The table below contains 17 crystals of four elements, together with their maximum atomic spin moments as calculated in SIESTA with BLYP. Prior to the calculations, each crystal structure had been relaxed with PBE. Unlike the other columns, the mean atomic mass is not calculated but taken from the formula.

```
crystal             mean atomic mass (u)  max. spin moment of an atom (μB)
VCr2AlO6 (R3)                       27.8                             2.803
VMn2AlO6 (R3)                       28.4                             4.066
VAlNi2O6 (R3)                       29.1                             1.490
CrFeCN (P-6m2)                      33.5                             2.130
TiNbMo2O8 (C2/m)                    38.4                             0.714
Cr4AlCuS8 (F-43m)                   39.6                             3.013
VNi2RuSi8 (P4/mmm)                  41.2                             1.219
VCr4CuS8 (F-43m)                    41.4                             2.952
TaV2MoO8 (Cmmm)                     42.2                             1.508
ZnCr4CdS8 (F-43m)                   45.9                             3.032
V2CoNiSi2 (P-4m2)                   45.9                             0.425
Ba2TiMnO6 (P4/mmm)                  47.3                             2.587
Ba2MnSnO6 (P4/mmm)                  54.4                             2.676
Co2Ni2SiGe (Pm)                     56.0                             0.511
MnZnPI (Cm)                         69.5                             4.215
Co2PdRuGe2 (P-6m2)                  78.4                             0.978
Co2Pt2SiGe (Pm)                    101.5                             0.819
```

The maximum atomic spin moment ranges from 0.425 μB for V2CoNiSi2 to 4.215 μB for MnZnPI. No clear connection between the mean atomic mass and the maximum atomic spin moment can be seen among these crystals. Although the mean atomic mass of VNi2RuSi8 (41.2 u) is close to that of VCr4CuS8 (41.4 u), their maximum atomic spin moment differs clearly: 1.219 μB against 2.952 μB.